# Outward shift of the neighbours, maximum shift of a host atom and defect formation energy for point defects in crystals that contain cobalt

The table below lists the outward shift of the neighbours, maximum shift of a host atom and defect formation energy of 21 point defects in crystals that contain cobalt. All values were calculated with MACE-MPA-0 in MACE.

| crystal | crystal structure | defect | mean outward shift of neighbours (Å) | max. shift of a host atom (Å) | defect formation energy (eV) |
|---|---|---|---|---|---|
| Al4CoCu | P4/mmm | Al-on-Cu antisite, cell of 24 atoms | 0.0 | 0.07 | 1.17 |
| Nb4Co4Sn3Pb | P-43m | Co vacancy, cell of 23 atoms | 0.0 | 0.15 | 2.26 |
| Co3RuSi4 | R3 | Co-on-Ru antisite, cell of 32 atoms | 0.0 | 0.06 | 0.19 |
| CoCu | R-3m | Co vacancy, cell of 31 atoms | 0.0 | 0.04 | 1.27 |
| V2CoNiSi2 | R3m | Ni vacancy, cell of 23 atoms | -0.1 | 0.32 | 1.26 |
| MnCoNi6 | P4/mmm | Ni vacancy (next to 4 Co and 8 Ni), cell of 31 atoms | 0.0 | 0.04 | 1.82 |
| Mn2Fe2Co | I4mm | Mn vacancy (next to 8 Fe), cell of 24 atoms | -0.1 | 0.17 | 1.71 |
| CaCo2As2 | I4/mmm | Co vacancy, cell of 24 atoms | -0.2 | 0.17 | 0.22 |
| FeCo | CsCl type | Co vacancy, cell of 31 atoms | -0.1 | 0.06 | 1.74 |
| CoSi2 | fluorite | Si vacancy, cell of 47 atoms | 0.0 | 0.02 | 1.40 |
| Ti3Co3SiGe2 | P-6 | Co-on-Ti antisite, cell of 27 atoms | 0.0 | 0.25 | 1.64 |
| Co | fcc | Co vacancy, cell of 26 atoms | 0.0 | 0.01 | 1.81 |
| Al3Co2Ni | P-3m1 | Co-on-Al antisite (next to 6 Co and 2 Ni), cell of 36 atoms | 0.0 | 0.03 | 1.59 |
| CoAu3 | Cu3Au type | Co vacancy, cell of 31 atoms | 0.0 | 0.01 | -0.47 |
| Co3W | P6_3/mmc | W vacancy, cell of 23 atoms | 0.0 | 0.04 | 3.32 |
| Co2Si | Pnma | Co-on-Si antisite, cell of 24 atoms | 0.0 | 0.06 | 2.80 |
| AlCo | P2_13 | Al-on-Co antisite, cell of 32 atoms | 0.0 | 0.15 | -0.78 |
| CoIr | R-3m | Co-on-Ir antisite, −1.5% biaxial strain in the (0001) plane, cell of 32 atoms | 0.0 | 0.03 | -0.30 |
| Al7Co | P-6m2 | Al vacancy (site 1 of 4), cell of 31 atoms | -0.1 | 0.13 | 1.58 |
| CoAuSi4 | C2/m | Au vacancy, −0.8% biaxial strain in the (10-10) plane, cell of 23 atoms | -0.2 | 1.38 | 0.57 |
| Co2Ni2SiGe | Pm | Ni vacancy (next to 5 Co, 3 Ge, 3 Ni and 2 Si), cell of 23 atoms | 0.0 | 0.14 | 1.23 |

In this table, the defect formation energy and the maximum shift of a host atom are not related in any clear way.

A quick note on the defects: they are neutral, and the energies refer to atoms exchanged with the pure elements.